Here the calculated minimum direct gaps are shown for 8 crystals of space group R3. The values come from r2SCAN calculations carried out in VASP. The calculations start from structures that were relaxed earlier with PBE. The mean atomic mass follows from the formula of each crystal, so it is known before any calculation is run.

| crystal | minimum direct gap (eV) | mean atomic mass (u) |
|---|---|---|
| Ru4Si3Ge | 0.4 | 70.1 |
| MgTeO | 0.7 | 56.0 |
| MgSeO | 1.8 | 39.8 |
| Zn2GeSnO6 | 2.4 | 41.8 |
| MgSO | 2.5 | 24.1 |
| Si5SnC6 | 3.0 | 27.6 |
| Mg2ZrGeO6 | 4.7 | 30.8 |
| YSc3O6 | 4.9 | 32.0 |

The two ends of the minimum direct gap column are YSc3O6, whose value of 4.9 eV is the largest, and Ru4Si3Ge, whose value of 0.4 eV is the smallest. In this table, a larger minimum direct gap mostly goes along with a lower mean atomic mass.

This does not hold for YSc3O6 and MgSO. Although YSc3O6 has the larger minimum direct gap of the two (4.9 eV against 2.5 eV), its mean atomic mass is higher, at 32.0 u against 24.1 u. The series MgSO 2.5 eV, MgSeO 1.8 eV, MgTeO 0.7 eV differs only in one element, taken further down the same group each time. Along it, the minimum direct gap decreases at every step.